Crystals that contain cadmium: minimum direct gaps

For 17 crystals that contain cadmium, the minimum direct gaps below were calculated with mBJ in VASP 6.6.1. All crystal structures had first been relaxed with r2SCAN. Only the mean atomic mass is taken from the formula. The calculations do not supply it.

```json
[
  {"crystal": "CdGeAs2", "structure": "I-42d", "minimum direct gap (eV)": 0.6, "mean atomic mass (u)": 84},
  {"crystal": "CdAg2SnSe4", "structure": "I-42m", "minimum direct gap (eV)": 0.7, "mean atomic mass (u)": 95},
  {"crystal": "CdAg2GeSe4", "structure": "I-42m", "minimum direct gap (eV)": 0.9, "mean atomic mass (u)": 90},
  {"crystal": "CsCdP", "structure": "P4/nmm", "minimum direct gap (eV)": 1.3, "mean atomic mass (u)": 92},
  {"crystal": "Cd3TeSe2", "structure": "P3m1", "minimum direct gap (eV)": 1.3, "mean atomic mass (u)": 104},
  {"crystal": "CdPbTeSe", "structure": "R3m", "minimum direct gap (eV)": 1.4, "mean atomic mass (u)": 132},
  {"crystal": "CdSnO2", "structure": "P2_1/m", "minimum direct gap (eV)": 1.7, "mean atomic mass (u)": 66},
  {"crystal": "InCdPS", "structure": "R3m", "minimum direct gap (eV)": 1.9, "mean atomic mass (u)": 73},
  {"crystal": "CdSe", "structure": "zinc blende", "minimum direct gap (eV)": 1.9, "mean atomic mass (u)": 96},
  {"crystal": "ZnIn4CdSe8", "structure": "C2", "minimum direct gap (eV)": 2.0, "mean atomic mass (u)": 91},
  {"crystal": "Cd2SeS", "structure": "P3m1", "minimum direct gap (eV)": 2.1, "mean atomic mass (u)": 84},
  {"crystal": "LaScCdO4", "structure": "I4mm", "minimum direct gap (eV)": 2.3, "mean atomic mass (u)": 51},
  {"crystal": "CdS", "structure": "zinc blende", "minimum direct gap (eV)": 2.6, "mean atomic mass (u)": 72},
  {"crystal": "Mg3Zn2CdO6", "structure": "Pm", "minimum direct gap (eV)": 2.9, "mean atomic mass (u)": 34},
  {"crystal": "Mg4Cd3O7", "structure": "Imm2", "minimum direct gap (eV)": 3.0, "mean atomic mass (u)": 39},
  {"crystal": "MgCd2SeS2", "structure": "Imm2", "minimum direct gap (eV)": 3.0, "mean atomic mass (u)": 65},
  {"crystal": "ZnCdW2O8", "structure": "P2", "minimum direct gap (eV)": 4.2, "mean atomic mass (u)": 56}
]
```

Crystals with a larger minimum direct gap mostly have a lower mean atomic mass. The tendency does not hold for CdSe against CdGeAs2. With a minimum direct gap of 1.9 eV against 0.6 eV, CdSe still has a mean atomic mass of 96 u, which is higher than the 84 u of CdGeAs2. Compare Cd2SeS with CdSnO2 as well. The minimum direct gap of Cd2SeS is larger (2.1 eV versus 1.7 eV), while its mean atomic mass is higher (84 u versus 66 u), which is another exception. Split the table: 3 crystals contain zinc, with a mean minimum direct gap of 3.0 eV. The others average 1.8 eV. At 4.2 eV, the minimum direct gap of ZnCdW2O8 is the largest. At 0.6 eV, that of CdGeAs2 is the smallest.